# Exercise: comparing effective electron mass and minimum direct gap across crystals of two elements

The values in the table are not measured but calculated: effective electron mass and minimum direct gap for 12 crystals of two elements, obtained with SCAN in GPAW. Unlike the other columns, the mean atomic mass comes straight from the formula and not from the calculations.

| crystal | structure | electron mass (mₑ) | minimum direct gap (eV) | mean atomic mass (u) |
|---|---|---|---|---|
| CdTe | zinc blende | 0.08 | 1.013 | 120.00 |
| Si3Ge | P3m1 | 0.28 | 1.023 | 39.22 |
| CdS | zinc blende | 0.15 | 1.459 | 72.23 |
| SiGe | zinc blende | 0.27 | 2.114 | 50.36 |
| CdS | rock salt | 0.23 | 2.369 | 72.23 |
| RbI | CsCl type | 0.30 | 4.359 | 106.18 |
| KI | CsCl type | 0.30 | 4.394 | 83.00 |
| CsI | CsCl type | 0.30 | 4.568 | 129.91 |
| MgS | rock salt | 0.36 | 4.664 | 28.18 |
| CsBr | CsCl type | 0.32 | 5.183 | 106.41 |
| KCl | rock salt | 0.45 | 5.879 | 37.27 |
| BN | wurtzite | 0.41 | 8.997 | 12.41 |

On the whole, a larger minimum direct gap goes with a larger effective electron mass in this table. Check CdS (rock salt) and Si3Ge for yourself. CdS (rock salt) has the larger minimum direct gap (2.369 eV, against 1.023 eV for Si3Ge), yet its effective electron mass (0.23 mₑ) is smaller than that of Si3Ge (0.28 mₑ). Averaged over the 3 crystals that contain cadmium, the effective electron mass is 0.15 mₑ, against 0.33 mₑ for the remaining crystals.